The table lists the Young's modulus and mean nearest-neighbour distance of 10 crystals of space group I4/mmm, calculated with PET-MAD-S 1.6+D3(BJ) in UPET. Mean atomic masses were taken from the chemical formulas, not from the calculations.

| crystal | Young's modulus (GPa) | mean atomic mass (u) | mean nearest-neighbour distance (Å) |
|---|---|---|---|
| Cs2Pb2Br5Cl | 23.6 | 112 | 3.15 |
| Cs5Ca2As3 | 33.3 | 97 | 3.45 |
| Cs2Pb2BrCl5 | 26.5 | 94 | 3.07 |
| Cs4RbCa2As3 | 32.5 | 92 | 3.44 |
| CsRb4Ca2As3 | 35.6 | 78 | 3.37 |
| Ca4CI4 | 57.4 | 76 | 2.93 |
| Ca4CBr4 | 67.8 | 55 | 2.78 |
| YSc4N5 | 369.4 | 34 | 2.20 |
| Sc4GaN5 | 386.7 | 32 | 2.17 |
| Sc4AlN5 | 418.9 | 28 | 2.12 |

In general, the mean atomic mass was lower where the Young's modulus was higher. An exception appeared between Cs5Ca2As3 and Cs2Pb2BrCl5. The Young's modulus was 33.3 GPa for Cs5Ca2As3 and 26.5 GPa for Cs2Pb2BrCl5, but the mean atomic mass was 97 u and 94 u, so the mean atomic mass of Cs5Ca2As3 was higher. Averaged over the 3 crystals that contain scandium, the Young's modulus was 391.7 GPa, against 39.5 GPa for the rest.

These calculations did not show whether all of these crystals can be made, and some exist only on paper.